# Table of computed density of states near the Fermi level, change in volume per atom and distance to the site's neighbours for point defects in crystals that contain palladium

The table below lists the density of states near the Fermi level, change in volume per atom and distance to the site's neighbours of 10 point defects in crystals that contain palladium. All values were calculated with PBEsol in CP2K.

| crystal | crystal structure | defect | DOS within 0.4 eV of the Fermi level (states/eV per atom) | change in volume (%) | mean distance to neighbours (Å) |
|---|---|---|---|---|---|
| In2Pd3PCl | R3m | N-doped, cell of 28 atoms | 0.41 | -1.453 | 2.007 |
| Pd6SiGe2 | P-6 | 16.7% Ga | 0.25 | -0.171 | 2.459 |
| Pd2Si | P-62m | 16.7% Ga | 0.30 | 1.146 | 2.528 |
| NiPdSiGe | Pmm2 | 25% Cu | 0.36 | 1.333 | 2.663 |
| PdPt3Si2Ge2 | Pm | 25% Al | 0.24 | -1.067 | 2.664 |
| TiPdGe | P-62m | Sn-doped, cell of 27 atoms | 0.66 | 2.255 | 2.712 |
| PdTe2 | CdI2 type | Pt-doped, cell of 27 atoms | 0.45 | 0.206 | 2.712 |
| Pd | fcc | 12.5% Cu | 1.32 | -2.359 | 2.728 |
| Hf2Pd | I4/mmm | 25% Zr | 0.65 | 0.412 | 3.122 |
| CaPd2 | cubic Laves | 12.5% Na | 0.50 | -0.595 | 3.180 |

Of all the entries, Pd with 12.5% Cu shows the highest density of states near the Fermi level (1.32 states/eV per atom), while PdPt3Si2Ge2 with 25% Al shows the lowest density of states near the Fermi level (0.24 states/eV per atom). The distance to the site's neighbours and the density of states near the Fermi level vary largely in the same direction: a larger distance to the site's neighbours usually coincides with a higher density of states near the Fermi level. One deviation concerns PdPt3Si2Ge2 with 25% Al and N-doped In2Pd3PCl. The distance to the site's neighbours is larger for PdPt3Si2Ge2 with 25% Al, at 2.664 Å against 2.007 Å, but the density of states near the Fermi level of PdPt3Si2Ge2 with 25% Al, 0.24 states/eV per atom, is lower than that of N-doped In2Pd3PCl, 0.41 states/eV per atom. The crystals Sn-doped TiPdGe and Pd with 12.5% Cu are almost equal in distance to the site's neighbours (2.712 Å and 2.728 Å) but distinctly different in density of states near the Fermi level (0.66 states/eV per atom and 1.32 states/eV per atom).